Crystals that contain lithium: density, volume per atom and band gap

The table below gives density, volume per atom and band gap for 8 crystals that contain lithium, all calculated with PBEsol using SIESTA 5.4.2.

```
crystal,structure,density (g/cm³),volume per atom (Å³),band gap (eV)
LiTaO3,R-3,7.1,11.1,4.41
Li8PtO6,R-3,4.5,8.5,2.11
Li2SnO3,Cmc2_1,4.1,12.1,1.98
LiCrS2,P-3m1,3.3,15.3,0.52
NaLi2Bi,Heusler,4.9,21.0,0.35
LiAuSn,P6_3/mmc,9.3,19.2,0.00
Li2MnCoP2,P-4m2,4.0,13.2,0.00
LiMg2,P-3m1,1.4,21.6,0.00
```

Crystals with a larger band gap mostly have a smaller volume per atom, though not in every case. One case against the trend: for NaLi2Bi the band gap is 0.35 eV and the volume per atom is 21.0 Å³, for Li2MnCoP2 the band gap is 0.00 eV and the volume per atom is 13.2 Å³. The larger band gap here comes with the larger volume per atom. Of the entries, 3 contain oxygen. Their mean volume per atom is 10.6 Å³, while the other crystals come to 18.1 Å³.